## Point defects in crystals that contain oxygen: gap between filled and empty levels, change in volume per atom and distance to the site's neighbours

Here we have 14 point defects in crystals that contain oxygen. For each one, the gap between filled and empty levels, change in volume per atom and distance to the site's neighbours were calculated with HSE06 in the unnamed plane-wave code.

| crystal | crystal structure | defect | gap between filled and empty levels (eV) | change in volume (%) | mean distance to neighbours (Å) |
|---|---|---|---|---|---|
| Sr2TiO4 | I4/mmm | 12.5% Se | 3.227 | 30.15 | 3.0320 |
| LaTaO4 | Cmc2_1 | 12.5% Se | 2.928 | 12.78 | 2.7268 |
| SrO2 | Cmcm | 25% Ba | 4.345 | 5.46 | 2.6492 |
| TaBiO4 | P-1 | Se-doped, cell of 24 atoms | 3.124 | 5.88 | 2.5691 |
| YTaO4 | P2/c | 12.5% Se | 4.206 | 17.72 | 2.4984 |
| SrSc2O4 | Cmcm | Bi-doped, cell of 42 atoms | 3.392 | 2.62 | 2.3329 |
| LuVO4 | I4_1/a | 12.5% Se | 2.485 | 16.33 | 2.2703 |
| Ge2N2O | Cmc2_1 | 12.5% P | 3.849 | 3.51 | 2.2423 |
| In2O3 | R-3c | 6.25% Au | 1.612 | 0.18 | 2.2086 |
| Ta2O5 | Cmmm | 8.33% Bi | 3.334 | 1.10 | 2.0556 |
| SnO2 | rutile | 25% Pd | 1.837 | −3.33 | 1.9978 |
| LiO | P6_3/mmc | Be-doped, cell of 32 atoms | 2.466 | 1.87 | 1.8834 |
| SiO2 | P3_221 | Re-doped, cell of 27 atoms | 2.696 | 4.74 | 1.8700 |
| SiSn6O8 | F-43m | 16.7% Ge | 2.382 | −2.15 | 1.8673 |

The distance to the site's neighbours and the change in volume per atom tend to move together. A larger distance to the site's neighbours usually comes with a larger change in volume per atom. There can be exceptions. Compare In2O3 with 6.25% Au with Re-doped SiO2. The distance to the site's neighbours is 2.2086 Å for In2O3 with 6.25% Au and 1.8700 Å for Re-doped SiO2. The change in volume per atom is 0.18 % for In2O3 with 6.25% Au and 4.74 % for Re-doped SiO2. So here the trend breaks, since the change in volume per atom of In2O3 with 6.25% Au is smaller. Look at the 3 crystals that contain strontium. On average their distance to the site's neighbours is 2.6714 Å. For the rest it is 2.1991 Å.